What follows is a table of density of states near the Fermi level and maximum atomic spin moment for 6 point defects in crystals that contain cobalt, computed with HSEsol in the unnamed code. For the crystal structures, a relaxation with another method, r2SCAN, was done first.

\begin{tabular}{lrrrr}
\hline
crystal & crystal structure & defect & DOS within 0.4 eV of the Fermi level (states/eV per atom) & max. spin moment of an atom (μB) \\
\hline
TaAlCo2 & Heusler & middle pair of Ir dopants, cell of 32 atoms & 0.15 & 1.5 \\
In2CoAu2 & P3m1 & Cu-doped, cell of 30 atoms & 0.24 & 2.0 \\
Al6Co3NiRu2 & Pmmm & Ga-doped, cell of 24 atoms & 0.26 & 1.2 \\
Co & fcc & Cd-doped, cell of 27 atoms & 0.31 & 2.0 \\
MnCo2Si & Heusler & Ga-doped, cell of 32 atoms & 0.32 & 3.5 \\
AlFeCo2 & Heusler & Ga-doped, cell of 32 atoms & 0.42 & 3.2 \\
\hline
\end{tabular}

Of the crystals in the table, Ga-doped AlFeCo2 has the highest density of states near the Fermi level (0.42 states/eV per atom) and TaAlCo2 (middle pair of Ir dopants) the lowest density of states near the Fermi level (0.15 states/eV per atom). As a rough guide, the crystals whose maximum atomic spin moment is larger are mostly also the ones whose density of states near the Fermi level is higher. Compare TaAlCo2 (middle pair of Ir dopants) with Ga-doped Al6Co3NiRu2: the maximum atomic spin moment is 1.5 μB for TaAlCo2 (middle pair of Ir dopants) and 1.2 μB for Ga-doped Al6Co3NiRu2, so TaAlCo2 (middle pair of Ir dopants) has the larger maximum atomic spin moment. Even so, its density of states near the Fermi level of 0.15 states/eV per atom is lower than the 0.26 states/eV per atom of Ga-doped Al6Co3NiRu2.